The table below lists the surface energy and density of states near the Fermi level of 7 films that contain silver, all calculated with PBEsol in GPAW.

| crystal | crystal structure | film | surface energy (J/m²) | DOS within 0.2 eV of the Fermi level (states/eV per atom) |
|---|---|---|---|---|
| Ag2F(10-10) | CdI2 type | 12.7 Å | 0.708 | 0.112 |
| AgAu2(010) | Immm | 4.1 Å | 1.181 | 0.327 |
| Al2CoAg(110) | P4/mmm | 8.0 Å | 1.608 | 0.492 |
| Al5Ag(100) | C2/m | 7.0 Å | 0.948 | 0.494 |
| TaAgW3(010) | Cm | 4.6 Å | 2.613 | 1.055 |
| ZrAg(100) | P4/nmm | 3.4 Å | 1.768 | 1.157 |
| AgSe(110) | zinc blende | 6.2 Å | 0.400 | 1.347 |

The density of states near the Fermi level spans from 0.112 states/eV per atom for Ag2F(10-10) to 1.347 states/eV per atom for AgSe(110). In this table the surface energy and the density of states near the Fermi level are not related in any clear way.